Table of mean nearest-neighbour distance and elastic constant C33 for crystals of space group I4/mmm

For 9 crystals of space group I4/mmm, I calculated the mean nearest-neighbour distance and elastic constant C33 with PET-OMat-S in UPET 0.3.1. The results are in the table below.

```
crystal,mean nearest-neighbour distance (Å),C33 (GPa)
Co2NiAg,2.563,209.6
Ni8W,2.508,289.5
TaNb4N5,2.190,489.6
Ba2Ca3As2O2,2.721,59.0
Na6SeS2,2.871,46.2
VPt8,2.719,300.6
VNi2,2.469,339.2
Hf4Sb4C,2.655,114.8
Al2Ni5Cu,2.508,232.4
```

Crystals with a higher elastic constant C33 tend, on the whole, to have a smaller mean nearest-neighbour distance. An exception can be seen in VPt8, whose elastic constant C33 (300.6 GPa) is higher than that of Co2NiAg (209.6 GPa), while its mean nearest-neighbour distance (2.719 Å) is larger than that of Co2NiAg (2.563 Å).